Calculations with LDA in FLEUR supplied the density of states near the Fermi level and net spin moment per atom shown here for 12 crystals of space group I4/mmm. Before the calculations, each structure was relaxed with PBE. Values of mean atomic mass follow from the formula alone.

```
crystal   DOS within 0.2 eV of the Fermi level (states/eV per atom)  net moment per atom (μB)  mean atomic mass (u)
Fe3Pt2                                                        1.006                      1.71                 111.5
Co                                                            1.514                      1.70                  58.9
Fe4CoPt3                                                      0.905                      1.69                 108.4
TiCo3                                                         1.438                      0.68                  56.2
Ni5Pd3                                                        1.784                      0.55                  76.6
CoCu2                                                         0.907                      0.52                  62.0
Ni3Pt2                                                        1.778                      0.47                 113.2
Nb2CrN3                                                       0.542                      0.43                  46.6
Ce2Sb                                                         4.102                      0.41                 134.0
KFe2As2                                                       0.928                      0.25                  60.1
Ni5Au3                                                        1.584                      0.25                 110.5
Sr2RhO4                                                       0.676                      0.04                  48.9
```

Among all entries, Fe3Pt2 shows the largest net spin moment per atom (1.71 μB) and Sr2RhO4 the smallest (0.04 μB). Comparing net spin moment per atom with mean atomic mass across the entries reveals no clear pattern.

Of the entries, 3 contain platinum. Their mean net spin moment per atom is 1.29 μB, against 0.54 μB for the remainder. Fe3Pt2 and Co have nearly the same net spin moment per atom (1.71 μB and 1.70 μB) but clearly different mean atomic mass: 111.5 u against 58.9 u.